The table lists 14 point defects in crystals that contain thorium together with their gap between filled and empty levels and outward shift of the neighbours. All values were calculated with PBEsol in the unnamed plane-wave code.

```
crystal    crystal structure                                               defect  gap between filled and empty levels (eV)  mean outward shift of neighbours (Å)
ThSeO                 P4/nmm                          O vacancy, cell of 23 atoms                                     0.377                                  0.05
ThSiO4              I4_1/amd                         Th vacancy, cell of 35 atoms                                     0.000                                  0.12
ThHfSi2O8              I-4m2           Si vacancy (site 1 of 2), cell of 35 atoms                                     2.921                                 -0.25
Th2SeN2               I4/mmm                          N vacancy, cell of 24 atoms                                     0.000                                  0.09
Th2CeO6                 Immm  O vacancy (next to 2 Ce and 2 Th), cell of 35 atoms                                     0.000                                  0.14
Th2SiGeO8              I-4m2                         Si vacancy, cell of 47 atoms                                     0.048                                  0.10
ThTi2O6                 C2/c                  Th-on-Ti antisite, cell of 36 atoms                                     2.918                                  0.20
ThNa2F6                P-62m                  Th-on-Na antisite, cell of 27 atoms                                     0.288                                  0.20
ThSO                  P4/nmm                          O vacancy, cell of 23 atoms                                     0.221                                  0.06
ThHf2O6                P-31m                          O vacancy, cell of 26 atoms                                     1.038                                  0.02
ThRbCuS3                Cmcm                         Cu vacancy, cell of 35 atoms                                     0.000                                  0.21
ThCl4               I4_1/amd                         Th vacancy, cell of 29 atoms                                     1.549                                  0.26
ThO2                    Pnma                         Th vacancy, cell of 23 atoms                                     0.000                                  0.19
ThCs2Cl6               P-3m1                         Cl vacancy, cell of 26 atoms                                     0.353                                  0.10
```

Knowing the outward shift of the neighbours of a crystal here tells us little about its gap between filled and empty levels. The two are not clearly related.